Listed here are 12 crystals of space group C222 with their Poisson's ratio, Debye temperature, Young's modulus and density. The values were calculated with MACE-MPA-0, using MACE.

| crystal | Poisson's ratio | elastic Debye temperature (K) | Young's modulus (GPa) | density (g/cm³) |
|---|---|---|---|---|
| AgAuBi8 | 0.4448 | 79.19 | 16.57 | 10.8 |
| CoNiSn8 | 0.3339 | 203.29 | 61.63 | 7.7 |
| Ge3Sn9O16 | 0.3499 | 250.73 | 55.28 | 5.8 |
| Al3In3As4P2 | 0.3164 | 294.23 | 76.13 | 4.3 |
| Al8NiAgIr2 | 0.3522 | 341.67 | 119.24 | 6.7 |
| ZrHfMo2O8 | 0.3970 | 344.89 | 98.70 | 5.8 |
| Hf2CoPd3Si4 | 0.3429 | 353.54 | 171.11 | 9.4 |
| Al8CoNiIr2 | 0.2181 | 377.38 | 128.38 | 6.5 |
| Hf2TiRuO8 | 0.3533 | 388.76 | 135.31 | 6.6 |
| Zr2HfSiO8 | 0.3700 | 431.91 | 137.75 | 5.5 |
| HfGe2SnO8 | 0.3253 | 447.88 | 161.91 | 6.3 |
| Y2Fe3CoB4 | 0.2416 | 550.46 | 222.30 | 6.1 |

Of the crystals listed, Y2Fe3CoB4 has the highest Debye temperature, at 550.46 K, and AgAuBi8 the lowest, at 79.19 K. As a rule, though not without exceptions, the crystals whose Young's modulus is higher also have the higher Debye temperature. The tendency does not hold for Hf2CoPd3Si4 and Hf2TiRuO8. With a Young's modulus of 171.11 GPa, Hf2CoPd3Si4 exceeds Hf2TiRuO8 (135.31 GPa), while its Debye temperature of 353.54 K is lower than the 388.76 K of Hf2TiRuO8.